For each of 15 crystals of two elements, the table gives the minimum optical phonon frequency, maximum zone-centre phonon frequency without LO shift, mean nearest-neighbour distance and density as calculated with PBEsol in VASP 6.6.1.

```
crystal    structure  min. optical phonon at Γ (cm⁻¹)  max. phonon at Γ, no LO shift (cm⁻¹)  mean nearest-neighbour distance (Å)  density (g/cm³)
K3As           Fm-3m                               66                                124.08                               3.4782              2.5
Li3In         I4/mmm                              157                                367.23                               2.9221              3.1
AlAg3     Cu3Au type                               97                                206.22                               2.8405              9.0
TaAu2         I4/mmm                              118                                150.78                               2.8084             18.8
NbRu2    cubic Laves                             -121                                311.04                               2.6684             10.8
PtRu5            R32                              140                                252.32                               2.6483             14.3
Mg3P2          P-3m1                              162                                338.53                               2.5790              2.3
Cu3Pd         I4/mmm                              153                                249.94                               2.5741             10.1
Co3Pd           Imm2                              135                                305.19                               2.4815             10.2
BaS2            Immm                               96                                470.28                               2.4584              3.8
Si7Pb           Amm2                               33                                484.96                               2.3844              3.8
SiGe              Pm                               66                                474.80                               2.3795              3.9
SiSe2          I-42d                               65                                442.87                               2.2937              4.0
Mo2N          rutile                              -98                                662.08                               2.0146              9.4
MgC2          rutile                             -103                               1932.27                               1.5517              2.1
```

The maximum zone-centre phonon frequency without LO shift and the mean nearest-neighbour distance broadly run in opposite directions: crystals with a higher maximum zone-centre phonon frequency without LO shift generally have a smaller mean nearest-neighbour distance. For Li3In and Cu3Pd the order is different: Li3In has the higher maximum zone-centre phonon frequency without LO shift (367.23 cm⁻¹ versus 249.94 cm⁻¹), while its mean nearest-neighbour distance (2.9221 Å) is larger than that of Cu3Pd (2.5741 Å).

Any negative phonon frequency below represents an imaginary mode. A structure with such a mode is not stable in its present form.